Crystals of three elements: mean nearest-neighbour distance, Young's modulus, formation energy and bulk modulus

The 9 crystals of three elements in this table are compared by mean nearest-neighbour distance, Young's modulus, formation energy and bulk modulus. The calculations used SevenNet-l3i5 and were run in SevenNet.

<table>
<tr><th>crystal</th><th>structure</th><th>mean nearest-neighbour distance (Å)</th><th>Young's modulus (GPa)</th><th>formation energy (eV/atom)</th><th>bulk modulus (GPa)</th></tr>
<tr><td>FeRu2Bi</td><td>Heusler</td><td>2.75</td><td>13</td><td>0.3372</td><td>158.2</td></tr>
<tr><td>Sn4Se5S3</td><td>Cm</td><td>2.67</td><td>39</td><td>-0.3434</td><td>29.8</td></tr>
<tr><td>Ga6As5P</td><td>P3m1</td><td>2.46</td><td>80</td><td>-0.3574</td><td>62.2</td></tr>
<tr><td>ZrGeN2</td><td>R-3m</td><td>2.32</td><td>75</td><td>-0.4142</td><td>186.4</td></tr>
<tr><td>ZrHf3N2</td><td>Imma</td><td>2.24</td><td>156</td><td>-1.2721</td><td>176.4</td></tr>
<tr><td>TaNbC2</td><td>Pmmn</td><td>2.23</td><td>413</td><td>-0.5827</td><td>311.3</td></tr>
<tr><td>NbMoN</td><td>P3m1</td><td>2.13</td><td>158</td><td>-0.4547</td><td>217.9</td></tr>
<tr><td>ZnHgO2</td><td>P3m1</td><td>2.06</td><td>62</td><td>-0.7436</td><td>96.4</td></tr>
<tr><td>Zr3GeO8</td><td>Immm</td><td>2.01</td><td>222</td><td>-2.8216</td><td>193.2</td></tr>
</table>

Of the crystals listed, FeRu2Bi has the largest mean nearest-neighbour distance, 2.75 Å, and Zr3GeO8 has the smallest, 2.01 Å. With some exceptions, the crystals with higher formation energies are also those with larger mean nearest-neighbour distances. The tendency does not hold for NbMoN and ZrHf3N2. The formation energy of NbMoN, -0.4547 eV/atom, is higher than that of ZrHf3N2, -1.2721 eV/atom, but its mean nearest-neighbour distance, 2.13 Å, is smaller than the 2.24 Å of ZrHf3N2.